## Table of calculated band gaps for crystals of space group P3m1 that contain oxygen

We calculated the band gaps of 17 crystals of space group P3m1 that contain oxygen using SCAN as implemented in VASP, and the results are collected in the following table. The geometries were taken from earlier relaxations performed with PBE. Unlike the other columns, the mean atomic mass was obtained from the formula rather than from the calculations.

| crystal | band gap (eV) | mean atomic mass (u) |
|---|---|---|
| Zn3HgO4 | 0.0 | 57.6 |
| YBiO3 | 2.6 | 69.2 |
| SrTiO3 | 2.3 | 36.7 |
| Si3GeO8 | 5.2 | 23.7 |
| MgCdSn2O4 | 0.0 | 54.8 |
| YScTi2O6 | 0.0 | 32.6 |
| Zn3SnO4 | 0.3 | 47.4 |
| Zn3CdO4 | 0.5 | 46.6 |
| ZnCuO2 | 0.0 | 40.2 |
| MgZn2CdO4 | 0.3 | 41.4 |
| SrCeO3 | 2.1 | 55.1 |
| La2LuYO6 | 4.5 | 63.8 |
| LuBiO3 | 2.2 | 86.4 |
| SiGe3O8 | 3.8 | 31.2 |
| SrPbO3 | 0.0 | 68.6 |
| NaNbO2 | 0.0 | 37.0 |
| SrSnO3 | 0.6 | 50.9 |

For the 5 crystals that contain zinc, the mean band gap amounts to 0.2 eV, whereas the other crystals have a mean of 1.9 eV. Within this table, the band gap and the mean atomic mass show no clear relation to each other.